Formation energy and maximum atomic spin moment for a set of crystals that contain mercury

Below are 6 crystals that contain mercury with their formation energy and maximum atomic spin moment. The values come from calculations with PBEsol, run in GPAW 26.7.0. Note on the mean atomic mass: it is taken from the formula. It was not calculated.

```
crystal            mean atomic mass (u)  formation energy (eV/atom)  max. spin moment of an atom (μB)
Mn3HgTe3S (P3m1)                   97.5                        0.01                               4.3
Mn2NiHg3 (P4/mmm)                 128.4                        0.28                               3.6
HgOs4Pb (P-6m2)                   194.8                        1.28                               0.6
Mn2HgTe2Se (P3m1)                 107.4                       -0.02                               4.2
MnHgF4 (P-43m)                     55.3                       -1.63                               4.2
MnHgSeS (Cm)                       91.6                       -0.26                               4.0
```

The formation energy is highest for HgOs4Pb (1.28 eV/atom) and lowest for MnHgF4 (-1.63 eV/atom). The formation energy and the mean atomic mass tend to rise together. A higher formation energy mostly goes with a higher mean atomic mass. Mn3HgTe3S is an exception. Its formation energy is higher than that of Mn2HgTe2Se (0.01 eV/atom against -0.02 eV/atom). But its mean atomic mass is lower: 97.5 u against 107.4 u.